Drude plasma energy and c-axis product of resistivity and mean free path of crystals that contain aluminium

The table below gives the Drude plasma energy and c-axis product of resistivity and mean free path of 18 crystals that contain aluminium, calculated with PBE in VASP. The mean atomic mass in the table follows from the chemical formula alone.

```
crystal	structure	mean atomic mass (u)	Drude plasma energy (eV)	c-axis product of resistivity and mean free path (×10⁻¹⁶ Ω m²)
Al2CoCuRu2	P4/mmm	63.1	4.70	12.749
Be2AlNi3	P-3m1	36.8	6.52	6.504
Al2CuAg	P-6m2	56.3	6.68	11.815
AlCoNi	P3m1	48.2	4.46	12.505
AlCu3Pt	R3m	82.5	6.54	14.436
NbAlNiCu	P4mm	60.5	6.17	10.354
TiAl2Ag	P-6m2	52.4	3.71	39.823
SrAl2Si2	P-3m1	39.6	1.67	178.430
Hf2AlCu	P3m1	111.9	3.43	25.571
TaAlCoNi	P4mm	81.4	4.71	19.042
Al3Co	P4/mmm	35.0	6.19	9.249
AlSb	I4_1/amd	74.4	8.44	10.595
BeAl2Ni3	P-3m1	39.8	7.09	6.667
AlCo2Ag	P-6m2	63.2	4.76	11.356
Al2NiAg	R3m	55.1	6.07	11.166
LaAl2Ga2	P-3m1	66.5	4.35	15.166
TiAl2W	P4/mmm	71.4	4.88	10.274
AlAg	WC type	67.4	6.97	11.857
```

- In most cases, a crystal whose c-axis product of resistivity and mean free path is larger has a lower Drude plasma energy.
- The trend does not hold for AlAg and TiAl2W. Although AlAg has a larger c-axis product of resistivity and mean free path (11.857 ×10⁻¹⁶ Ω m² versus 10.274 ×10⁻¹⁶ Ω m²), its Drude plasma energy is higher, at 6.97 eV compared with 4.88 eV.
- Of all entries, Be2AlNi3 shows the smallest c-axis product of resistivity and mean free path, 6.504 ×10⁻¹⁶ Ω m², while SrAl2Si2 shows the largest, 178.430 ×10⁻¹⁶ Ω m².